This table gathers estimated Vickers hardness, longitudinal speed of sound and minimum direct gap for 9 crystals that contain aluminium. All of them came from PBEsol calculations run in VASP.

| crystal | estimated Vickers hardness (GPa) | longitudinal speed of sound (km/s) | minimum direct gap (eV) |
|---|---|---|---|
| Al3BAs4 (R3m) | 6.59 | 5.907 | 0.35 |
| Al2Ga2AsP3 (Amm2) | 7.09 | 6.344 | 1.32 |
| AlGa4Sb5 (Imm2) | 4.65 | 4.204 | 0.26 |
| Al4SbAs3 (Amm2) | 5.43 | 5.439 | 0.68 |
| AlP (zinc blende) | 6.91 | 7.929 | 3.15 |
| Al8SbAs7 (Pmm2) | 5.69 | 5.624 | 0.92 |
| AlBN2 (P-4m2) | 26.94 | 12.226 | 2.92 |
| Al4Sb2AsP (Pmm2) | 5.18 | 5.413 | 0.56 |
| AlGaInN3 (P2_1) | 13.63 | 7.162 | 1.67 |

At one end of the range was AlBN2, with a longitudinal speed of sound of 12.226 km/s. At the other was AlGa4Sb5, with 4.204 km/s. Where the longitudinal speed of sound was higher, the estimated Vickers hardness was usually higher too. Not every pair followed this tendency. AlP had the higher longitudinal speed of sound (7.929 km/s against 6.344 km/s for Al2Ga2AsP3), yet its estimated Vickers hardness was lower: 6.91 GPa against 7.09 GPa. The 4 crystals that contain antimony had a mean longitudinal speed of sound of 5.170 km/s, the rest one of 7.914 km/s.